We start with 10 crystals that contain platinum. Their densities of states near the Fermi level were calculated with LDA in SIESTA 5.4.2, and the table shows the results. Before these calculations, the structures had been relaxed with another method, r2SCAN. The mean atomic mass was not obtained from the calculations but simply worked out from each formula.

```
crystal            DOS within 0.2 eV of the Fermi level (states/eV per atom)  mean atomic mass (u)
Ni2PtSi4 (R-3m)                                                          0.3                 60.69
Mn2Ni5Pt (P4/mmm)                                                        1.2                 74.80
Al2NiPt (I4/mmm)                                                         0.4                 76.93
PdPtSi2 (Pmc2_1)                                                         0.2                 89.42
Pt2Ru2Si3Ge (Pm)                                                         0.1                 93.65
MnCoPtGe (F-43m)                                                         1.0                 95.40
Pd3PtGe4 (Pm)                                                            0.3                100.61
PtGe2Te2Se (Imm2)                                                        0.3                112.42
Pt2Si (P6_3/mmc)                                                         0.4                139.41
GaPt6Sb (P4/mmm)                                                         0.4                170.25
```

We looked for a connection between density of states near the Fermi level and mean atomic mass in these data but found none that is clear. Taking the mean density of states near the Fermi level of the 4 crystals that contain silicon gives 0.2 states/eV per atom, and the same mean for all the others gives 0.6 states/eV per atom.